## Data brief: density of states near the Fermi level and mean nearest-neighbour distance of crystals of two elements

For 16 crystals of two elements, the density of states near the Fermi level and mean nearest-neighbour distance were calculated with SOGGA11 using VASP 6.6.1. The results are tabulated below.

```
crystal  structure  DOS within 0.2 eV of the Fermi level (states/eV per atom)  mean nearest-neighbour distance (Å)
Co3Pt2       P-3m1                                                      1.068                                2.559
ThBi          R-3m                                                      0.974                                3.353
TaAs     rock salt                                                      0.826                                2.652
Al2Mo3      P4/mbm                                                      0.822                                2.541
Mo3P2       P4/mbm                                                      0.790                                2.490
Ga2Mo3      P4/mbm                                                      0.765                                2.553
TaP      rock salt                                                      0.728                                2.557
VMo7        P4/mmm                                                      0.597                                2.709
TaMo7       P4/mmm                                                      0.538                                2.734
GeSe2       rutile                                                      0.398                                2.508
HfN      rock salt                                                      0.299                                2.261
Si2C      I4_1/amd                                                      0.255                                1.915
HfN      NiAs type                                                      0.252                                2.264
AlAg2       I4/mmm                                                      0.243                                2.777
Hf3As4        C2/m                                                      0.183                                2.680
Hf3P4         C2/m                                                      0.171                                2.598
```

ThBi had the largest mean nearest-neighbour distance, at 3.353 Å, and Si2C the smallest, at 1.915 Å. In this set, the mean nearest-neighbour distance did not follow the density of states near the Fermi level in any clear way.